# Gap between filled and empty levels and substitution energy: values for sulfur-doped crystals that contain oxygen

Listed here are 8 sulfur-doped crystals that contain oxygen with their gap between filled and empty levels and substitution energy. The values were calculated with PBE, using Quantum ESPRESSO.

| crystal | crystal structure | defect | gap between filled and empty levels (eV) | substitution energy (eV) |
|---|---|---|---|---|
| ZnO | rock salt | S-doped, cell of 32 atoms | 0.661 | 2.570 |
| Si2N2O | Cmc2_1 | S-doped, cell of 30 atoms | 1.018 | 4.801 |
| ZrO2 | P2_1/c | S-doped, cell of 24 atoms | 3.224 | 4.433 |
| Li16Nb2N8O | R-3 | S-doped, cell of 27 atoms | 0.308 | 0.943 |
| SiGe3N4O2 | P1 | S-doped, cell of 30 atoms | 0.000 | 2.767 |
| La2SeO2 | P-3m1 | S-doped, cell of 30 atoms | 2.410 | -0.262 |
| Mg2Zn3O5 | R3m | S-doped, cell of 30 atoms | 1.082 | 2.133 |
| LuBi2ClO4 | P4/mmm | S-doped, cell of 32 atoms | 0.000 | 2.692 |

Averaged over the 3 crystals that contain nitrogen, the gap between filled and empty levels is 0.442 eV. The remaining crystals average 1.475 eV. Sorting the crystals by substitution energy leaves the gap between filled and empty levels without any clear pattern.